The table lists mean nearest-neighbour distance, density and elastic constant C12 for 18 crystals of space group R-3m, calculated with PET-OMat-S in UPET.

| crystal | mean nearest-neighbour distance (Å) | density (g/cm³) | C12 (GPa) |
|---|---|---|---|
| K4SeS | 3.2591 | 2.013 | 13 |
| Co3Ir2Si10 | 2.3526 | 6.661 | 98 |
| Cu5Ru | 2.3936 | 8.744 | 111 |
| Nb7Fe6 | 2.5827 | 8.503 | 133 |
| Ni3Pb2 | 2.6266 | 11.493 | 82 |
| Ni2PtSi4 | 2.3668 | 7.254 | 157 |
| GaCo3SnS2 | 2.2828 | 6.848 | 64 |
| Co3Pd | 2.5003 | 9.659 | 134 |
| V5C2N3 | 2.0590 | 5.998 | 170 |
| Ac4CuHgGe2 | 3.3110 | 9.137 | 40 |
| LuMnIn2Ni4 | 2.5980 | 9.491 | 93 |
| LaNdBi2 | 3.2854 | 8.136 | 27 |
| Co2Ni2Pt | 2.4827 | 11.815 | 134 |
| Li5Zr2 | 2.7195 | 2.664 | 18 |
| InAgS2 | 2.7066 | 5.860 | 51 |
| LiYTe2 | 3.0563 | 5.054 | 19 |
| ScVC2 | 2.1543 | 4.716 | 121 |
| NiIr3Si8 | 2.4304 | 7.891 | 129 |

The highest elastic constant C12 in the table belongs to V5C2N3 (170 GPa), the lowest to K4SeS (13 GPa). A larger mean nearest-neighbour distance is mostly accompanied by a lower elastic constant C12. Nb7Fe6 and GaCo3SnS2 deviate from this tendency. Nb7Fe6 has the larger mean nearest-neighbour distance of the two (2.5827 Å against 2.2828 Å), yet its elastic constant C12 is higher than that of GaCo3SnS2 (133 GPa against 64 GPa). For the subset of 3 crystals that contain sulfur, the average elastic constant C12 is 43 GPa. The complementary subset averages 98 GPa.